# Crystals of four elements: densities of states near the Fermi level

We now look at 8 crystals of four elements. Their densities of states near the Fermi level, as given below, come from LDA calculations carried out in FLEUR MaX-R8.1. The crystal structures used here had been relaxed beforehand with PBE. The mean atomic mass follows from the formula and does not depend on the calculations.

| crystal | structure | DOS within 0.2 eV of the Fermi level (states/eV per atom) | mean atomic mass (u) |
|---|---|---|---|
| YOs2ReSi2 | Cmmm | 0.72 | 118.6 |
| HfW2CN2 | I4/mmm | 0.47 | 97.7 |
| HfNbIn2Si2 | P-3m1 | 0.42 | 92.9 |
| GaInSbP | P3m1 | 0.17 | 84.3 |
| Ni2Pt2Si3Ge | Pm | 0.26 | 83.1 |
| HfTiRuN3 | P3m1 | 0.44 | 61.6 |
| CaSnPN | R3m | 0.12 | 50.9 |
| Ca2TiNbO6 | P4/mmm | 0.20 | 31.7 |

Crystals with a higher mean atomic mass mostly have a higher density of states near the Fermi level as well, although this is a tendency rather than a strict rule. An exception appears with GaInSbP and HfTiRuN3. The density of states near the Fermi level of GaInSbP is lower (0.17 states/eV per atom, against 0.44 states/eV per atom for HfTiRuN3), even though GaInSbP has the higher mean atomic mass (84.3 u, against 61.6 u). The 3 crystals that contain silicon have a mean density of states near the Fermi level of 0.47 states/eV per atom, while the others have a mean of 0.28 states/eV per atom.